### Transverse speed of sound and density of crystals with the fcc structure

Here are 10 crystals with the fcc structure with their transverse speed of sound and density, all calculated with PBEsol in GPAW.

```
crystal  transverse speed of sound (km/s)  density (g/cm³)
Mg                                  2.940              1.8
Ti                                  2.789              4.8
Hf                                  1.865             13.7
Fe                                  4.564              9.2
Re                                  3.034             21.2
Sc                                  2.797              3.2
Au                                  1.161             19.0
Rh                                  3.717             12.5
Ca                                  2.260              1.6
Ru                                  4.039             12.6
```

Re has the highest density in the table, 21.2 g/cm³, and Ca the lowest, 1.6 g/cm³. I see no clear relation between the transverse speed of sound and the density in this table.